The following table summarizes calculated density and volume per atom for 11 crystals of three elements. The calculations employed CHGNet 0.3.0+D3(BJ) as implemented in the chgnet package.

| crystal | density (g/cm³) | volume per atom (Å³) |
|---|---|---|
| SrTiO3 (I4/mcm) | 5.08 | 11.99 |
| ZrHfO4 (P2_1/m) | 8.19 | 11.27 |
| KNbO3 (P4mm) | 4.48 | 13.34 |
| TaNbO5 (Pmm2) | 5.92 | 14.17 |
| Ga4SbP3 (Amm2) | 4.70 | 21.78 |
| BiSbTe3 (P2_1/m) | 7.27 | 32.62 |
| ZnWO4 (C2/c) | 7.31 | 11.87 |
| W3MoSe8 (Pmm2) | 8.87 | 19.96 |
| Li5BrCl4 (Immm) | 2.54 | 16.78 |
| TaNbO5 (P2_1/m) | 5.92 | 14.17 |
| RbZn4As3 (P4/mmm) | 5.51 | 21.53 |

The present results reveal no clear association between density and volume per atom. The relation used here is that density is the mean atomic mass over the volume per atom, with masses in u and volumes in Å³. The resulting value is multiplied by 1.6605 to express it in g/cm³. The 6 crystals that contain oxygen have a mean volume per atom of 12.80 Å³, compared with 22.53 Å³ for the remaining entries.